Below are 19 point defects in crystals that contain tin with their substitution energy and maximum atomic spin moment. We computed them with PBEsol, using VASP 6.6.1.

```
crystal     crystal structure                      defect  substitution energy (eV)  max. spin moment of an atom (μB)
MnCo2Sn               Heusler  Rh-doped, cell of 32 atoms                     -0.39                             3.176
Ni4CuAuSn2               R-3m  Fe-doped, cell of 32 atoms                      0.74                             2.160
Cu3AuSn4                P-3m1  Fe-doped, cell of 32 atoms                      0.49                             1.391
HfCo2Sn               Heusler  Pd-doped, cell of 32 atoms                     -0.12                             1.036
Hf2SiSnO8               I-4m2   V-doped, cell of 24 atoms                      5.39                             1.022
SnO2                 P4_2/mnm   N-doped, cell of 24 atoms                      4.55                             0.577
ZnSnP2                  I-42d  Nb-doped, cell of 32 atoms                      0.80                             0.501
SnF2                 P4_12_12  In-doped, cell of 24 atoms                      1.08                             0.429
Sn3N4                  P6_3/m   C-doped, cell of 28 atoms                      2.86                             0.371
Ge3Sn3N8                  P-6   C-doped, cell of 28 atoms                      2.85                             0.368
In4SnS8                   R3m   P-doped, cell of 26 atoms                      2.24                             0.285
Si3Ge2SnN8                 C2  Ga-doped, cell of 28 atoms                      3.12                             0.144
Mg2SiSnN4                  C2  Al-doped, cell of 32 atoms                      2.26                             0.135
ZnCdSnO4                 Imma  In-doped, cell of 28 atoms                      1.62                             0.121
Si3Sn3N8                   C2  Al-doped, cell of 28 atoms                      0.45                             0.114
Mg2GeSnO6                  R3  Ga-doped, cell of 40 atoms                      1.96                             0.085
SnS2                    I-42d  Al-doped, cell of 30 atoms                     -0.49                             0.069
SnSO                    P2_13  Sc-doped, cell of 24 atoms                     -3.55                             0.066
Si2Ge3SnN8                R3m  Al-doped, cell of 28 atoms                      1.01                             0.065
```

In this set, the maximum atomic spin moment does not follow the substitution energy in any clear way.